Calculated band gap and effective electron mass of crystals of 5 elements

In the table below, 11 crystals of 5 elements are listed together with their band gap and effective electron mass, which were calculated with r2SCAN using VASP 6.6.1. Prior to these calculations, all structures were relaxed with PBEsol. Unlike the other columns, the mean atomic mass was not calculated but derived from the formula.

```
crystal	structure	mean atomic mass (u)	band gap (eV)	electron mass (mₑ)
Al5In3Sb2As2P4	Cm	62.3	1.02	0.17
Al3Ga2In3As6P2	Pm	67.3	1.29	0.10
KNaTaNbO6	Pmmm	43.2	2.29	0.42
Rb2NaTi2AgO6	C2	41.1	2.84	1.10
BaSrTiPbO6	F-43m	57.6	2.09	0.37
BaSrZrSnO6	Pmmm	53.1	4.28	0.40
LuY3Si6N8O6	Cm	34.1	3.25	0.64
BaSrWMoO8	I-4	52.7	4.43	2.42
KSrHfBiO6	F-43m	61.0	2.05	0.37
BaCdWMoO8	I-4	54.8	3.18	0.93
Li4SiPCN3	Amm2	14.1	1.71	0.60
```

A larger effective electron mass tends to go with a larger band gap in this table. Rb2NaTi2AgO6 and BaSrZrSnO6 run against this tendency. Although Rb2NaTi2AgO6 has the larger effective electron mass (1.10 mₑ, compared with 0.40 mₑ for BaSrZrSnO6), its band gap of 2.84 eV is smaller than the 4.28 eV of BaSrZrSnO6. The tendency is also not followed by Li4SiPCN3 and BaSrTiPbO6. For Li4SiPCN3, the effective electron mass (0.60 mₑ) is larger than for BaSrTiPbO6 (0.37 mₑ), but the band gap (1.71 eV) is smaller than for BaSrTiPbO6 (2.09 eV). The smallest effective electron mass is obtained for Al3Ga2In3As6P2, with 0.10 mₑ, and the largest for BaSrWMoO8, with 2.42 mₑ.